This table collects calculated defect formation energy, maximum shift of a host atom and outward shift of the neighbours for 13 point defects in crystals that contain indium, obtained with PBEsol in the unnamed plane-wave code.

```
crystal	crystal structure	defect	defect formation energy (eV)	max. shift of a host atom (Å)	mean outward shift of neighbours (Å)
Al4GaInAs2P4	C2	Al vacancy (site 4 of 4), cell of 47 atoms	4.349	0.444	-0.282
Al3In3Sb5As	Pmm2	Sb vacancy (site 1 of 5), cell of 23 atoms	2.493	0.890	-0.281
AlGa2In3N6	Cm	Ga-on-In antisite (site 1 of 3), cell of 36 atoms	-1.366	0.161	-0.154
GaIn3O6	R3	Ga-on-In antisite (site 1 of 3), cell of 40 atoms	-0.335	0.160	-0.118
InBiSe3	–	In vacancy, sheet, cell of 34 atoms	4.220	0.313	-0.107
GaInSe2	–	Se vacancy (next to 1 Ga and 2 In), sheet, cell of 47 atoms	1.675	0.513	-0.107
Ga2In2Te5S	Cm	In vacancy (next to 1 S and 3 Te), cell of 29 atoms	1.349	1.074	-0.101
LuInPd	P-62m	Pd-on-Lu antisite, cell of 27 atoms	1.543	0.388	-0.082
Sc2InN3	P-3m1	In-on-Sc antisite (site 3 of 3), cell of 48 atoms	4.548	0.056	0.049
YScInN3	P3m1	In-on-Sc antisite (site 1 of 2), cell of 36 atoms	4.450	0.086	0.062
Ga3In2As5	R3m	In-on-Ga antisite (site 3 of 3), cell of 40 atoms	0.227	0.158	0.122
GaInS2	Pmn2_1	In-on-Ga antisite, cell of 32 atoms	0.165	0.189	0.139
In2CdSiAs4	I-42m	In-on-Si antisite, cell of 32 atoms	0.598	0.221	0.214
```

The defect formation energy of the In-on-Sc antisite in Sc2InN3, 4.548 eV, is the highest value in the table, and that of the Ga-on-In antisite in AlGa2In3N6, -1.366 eV, is the lowest. The defect formation energy does not follow the outward shift of the neighbours in any clear way for these crystals.